## Band gaps across a set of crystals that contain zirconium

We calculated the band gaps of 6 crystals that contain zirconium with RPBE, running the calculations in ABINIT. The table gathers the results. The geometry of each crystal comes from an earlier relaxation with r2SCAN, a separate method. Unlike the other values, the mean atomic mass is simply worked out from the formula of each crystal.

```
crystal,band gap (eV),mean atomic mass (u)
BaSrZrTiO6 (Pm),2.56,46.00
ZrTiPd2Sn2 (P-4m2),0.48,98.23
Ba2ZrTiO6 (Pmm2),2.47,50.97
ZrTeH2O6 (R-3),2.68,31.68
SrCaZrHfO6 (F-43m),3.59,49.34
ZrPdSn (half-Heusler),0.49,105.45
```

There is a tendency here, though not a strict law. A larger band gap generally goes with a lower mean atomic mass. SrCaZrHfO6 and BaSrZrTiO6 run against this tendency. SrCaZrHfO6 has the larger band gap of the two (3.59 eV and 2.56 eV), while its mean atomic mass is higher (49.34 u and 46.00 u).